The following table summarises density and band gap for 13 crystals that contain oxygen. The values were computed in VASP at the AM05 level. The column of mean atomic mass is derived from the chemical formula alone.

| crystal | structure | density (g/cm³) | mean atomic mass (u) | band gap (eV) |
|---|---|---|---|---|
| BaTaO3 | cubic perovskite | 9.0 | 73 | 0.0 |
| GaPb2SbO6 | P4/mmm | 9.3 | 70 | 0.7 |
| TiTaSn2O6 | P4/mmm | 7.4 | 56 | 0.0 |
| ZnCdO2 | R3m | 6.2 | 52 | 0.0 |
| BaSrZrTiO6 | P4mm | 5.7 | 46 | 1.9 |
| ZnAgAsO4 | I-4 | 5.0 | 45 | 0.9 |
| LaAlO3 | cubic perovskite | 6.6 | 43 | 3.5 |
| ZnO | wurtzite | 5.7 | 41 | 0.8 |
| NaLiVBiO6 | R3 | 5.1 | 39 | 1.3 |
| NbAlO4 | P-4m2 | 5.2 | 31 | 2.2 |
| ScAlO3 | R3c | 4.1 | 24 | 4.7 |
| Si3GeO8 | Pmmm | 4.7 | 24 | 3.8 |
| SiO2 | P4_12_12 | 2.2 | 20 | 5.7 |

Crystals with a higher mean atomic mass tend to have a higher density as well, though not without exceptions. One departure from this is found for BaSrZrTiO6 compared with LaAlO3. The mean atomic mass is higher for BaSrZrTiO6 (46 u against 43 u), but the density is lower (5.7 g/cm³ against 6.6 g/cm³).

Since density equals mean atomic mass over volume per atom, the larger volume per atom of BaSrZrTiO6 (13.38 Å³, compared with 10.73 Å³ for LaAlO3) makes it the less dense crystal, even though its atoms are heavier. Of the crystals listed, GaPb2SbO6 has the highest density, at 9.3 g/cm³, and SiO2 the lowest, at 2.2 g/cm³. With AM05, band gaps are usually found to be smaller than measured values.